Calculated density of states near the Fermi level and mean nearest-neighbour distance across crystals of space group I4/mmm that contain bismuth

In what follows, 12 crystals of space group I4/mmm that contain bismuth are compared by their density of states near the Fermi level and mean nearest-neighbour distance, all calculated with PBEsol in VASP.

| crystal | DOS within 0.2 eV of the Fermi level (states/eV per atom) | mean nearest-neighbour distance (Å) |
|---|---|---|
| Na5Sr2Bi3 | 0.026 | 3.329 |
| InBi3N4 | 0.100 | 2.413 |
| Gd2BiO2 | 0.139 | 2.503 |
| Pb4Bi2O | 0.244 | 2.742 |
| SrFe2Bi2 | 0.515 | 2.826 |
| NaYBi | 0.641 | 3.205 |
| CaReBiSb | 0.706 | 2.928 |
| LaReBiSb | 0.768 | 2.979 |
| MgReBiSb | 0.783 | 2.908 |
| AgPt2BiO4 | 0.990 | 2.049 |
| SrFeSnBi | 1.066 | 2.922 |
| Ce2BiO2 | 1.995 | 2.542 |

Within this set, knowing the mean nearest-neighbour distance gives no clear indication of the density of states near the Fermi level. Between AgPt2BiO4 and Na5Sr2Bi3 lies the full spread in mean nearest-neighbour distance, from 2.049 Å to 3.329 Å. Despite almost equal mean nearest-neighbour distances, 2.503 Å for Gd2BiO2 and 2.542 Å for Ce2BiO2, the two differ clearly in density of states near the Fermi level: 0.139 states/eV per atom against 1.995 states/eV per atom.